## Calculated mean nearest-neighbour distance, minimum direct gap and density of elemental crystals

Below are mean nearest-neighbour distance, minimum direct gap and density for 11 elemental crystals, as obtained from calculations with r2SCAN+rVV10 in VASP.

```
crystal  structure  mean nearest-neighbour distance (Å)  minimum direct gap (eV)  density (g/cm³)
S           P3_221                               2.0659                      2.5              2.2
S           P3_121                               2.0659                      2.5              2.2
Si         diamond                               2.3518                      2.8              2.3
Si        P6_3/mmc                               2.3472                      1.4              2.3
B             R-3m                               1.7196                      2.0              2.5
C          diamond                               1.5416                      5.8              3.5
Br            Cmce                               2.3602                      1.6              4.3
Se          P3_221                               2.3906                      1.2              4.9
Ge        P4_32_12                               2.4754                      0.8              5.9
Te          P3_221                               2.8565                      0.3              6.2
Te          P3_121                               2.8565                      0.3              6.2
```

Where the minimum direct gap is larger, the mean nearest-neighbour distance is usually smaller. The tendency does not hold for Si (diamond) compared with B. With minimum direct gap values of 2.8 eV and 2.0 eV, their mean nearest-neighbour distances are 2.3518 Å and 1.7196 Å, so the mean nearest-neighbour distance of Si (diamond) is larger.